Here we look at 11 point defects in crystals that contain phosphorus. For each one, the distance to the site's neighbours and change in volume per atom were computed with PET-MAD-S 1.6, using UPET, and the results are collected in the table.

```
crystal,crystal structure,defect,mean distance to neighbours (Å),change in volume (%)
Ga3In4AsP6,Cm,25% Pb,2.67,2.690
AlIn3As2P2,Cmm2,"S-doped, cell of 32 atoms",2.61,-0.384
TaNbP2,Pc,25% Si,2.56,1.685
Zn2CdSb2P4,P-42m,"Cu-doped, cell of 36 atoms",2.55,-1.789
AlInP2,R3m,25% Sn,2.55,3.138
GaP,wurtzite,"In-doped, cell of 36 atoms",2.50,1.407
SrPdP,P6_3/mmc,"S-doped, cell of 24 atoms",2.47,-0.251
Al2SbP,P3m1,25% Si,2.45,1.380
Al2AsP,P-4m2,"S-doped, cell of 32 atoms",2.44,-0.833
AlGa3PN3,P3m1,"Hg-doped, cell of 32 atoms",2.27,2.401
AlGa5P3N3,P3m1,"O-doped, cell of 36 atoms",2.22,1.794
```

For distance to the site's neighbours and change in volume per atom, this table shows no clear relation. Averaged over the 3 crystals that contain indium, the distance to the site's neighbours is 2.61 Å, compared with 2.43 Å for the remaining crystals. Compare TaNbP2 with 25% Si and Cu-doped Zn2CdSb2P4. Their distance to the site's neighbours is almost identical (2.56 Å and 2.55 Å), while their change in volume per atom differs clearly (1.685 % and −1.789 %).